Calculated formation energy, volume per atom and band gap of crystals that contain chlorine

This table gives the formation energy, volume per atom and band gap of 18 crystals that contain chlorine. The values come from optB88-vdW calculations run in CP2K 2026.2.

```
crystal       structure  formation energy (eV/atom)  volume per atom (Å³)  band gap (eV)
Cs4As3Cl3            Cm                      -1.248                40.428          0.414
InAgAsCl     I2_12_12_1                      -0.332                28.611          0.000
ZnCdAsCl           P3m1                      -0.534                27.257          0.000
HfNCl              Pmmn                      -2.191                18.889          2.323
RbAuCl4          P2_1/c                      -1.170                29.178          1.026
K2PdBr3Cl          Amm2                      -1.505                31.789          0.905
BaCSNCl          P2_1/m                      -1.337                23.191          4.019
KInBrCl            Amm2                      -1.567                31.678          1.674
InAuBrCl           Amm2                      -0.607                25.817          0.000
Au2BrCl            P3m1                      -0.019                25.688          0.000
Zr2BrN2Cl          Pmm2                      -2.050                20.718          1.834
BaGeCl4          P4/nmm                      -1.958                27.317          3.005
AlPd3Pb2Cl2        Imm2                      -0.378                23.753          0.000
HgCl             I4/mmm                      -0.697                28.100          1.875
HfCl4              C2/c                      -2.154                26.264          3.717
ZrHfBr7Cl            P1                      -1.835                31.602          2.659
SnCl4              C2/c                      -1.038                26.858          1.736
InCuBrCl           Amm2                      -0.626                23.494          0.000
```

The formation energy and the band gap tend to move in opposite directions. Where the formation energy is higher, the band gap is mostly smaller. BaCSNCl and Zr2BrN2Cl form an exception. The formation energy of BaCSNCl is -1.337 eV/atom, against -2.050 eV/atom for Zr2BrN2Cl. The band gap of BaCSNCl is 4.019 eV, which is larger than the 1.834 eV of Zr2BrN2Cl. HgCl and K2PdBr3Cl form one more exception. With -0.697 eV/atom, HgCl has a higher formation energy than K2PdBr3Cl with -1.505 eV/atom. Even so, HgCl has a larger band gap, at 1.875 eV against 0.905 eV.